This table records the electron affinity and band gap obtained for 8 sheets that contain sulfur. All values were calculated with SCAN in VASP 6.6.1. Before these calculations, the structures had been relaxed with r2SCAN+D3(BJ).

| crystal | form | electron affinity (eV) | band gap (eV) |
|---|---|---|---|
| Zr2PtSnS8 | 2 layers | 5.4 | 1.41 |
| Bi2S3 | parallel, S over S | 5.3 | 1.22 |
| HfPt2S6 | single layer | 4.6 | 1.88 |
| Bi2Sb2Te5S | 2 layers | 4.5 | 0.53 |
| In2SeS | 2 layers | 4.5 | 1.55 |
| W2MoS6 | single layer | 4.2 | 1.80 |
| WS2 | single layer | 4.0 | 1.93 |
| Sb2S2O | single layer | 3.4 | 2.17 |

A larger band gap generally went together with a smaller electron affinity. Against this tendency, the electron affinity of Zr2PtSnS8 (5.4 eV) was larger than that of Bi2Sb2Te5S (4.5 eV), even though its band gap was larger (1.41 eV against 0.53 eV).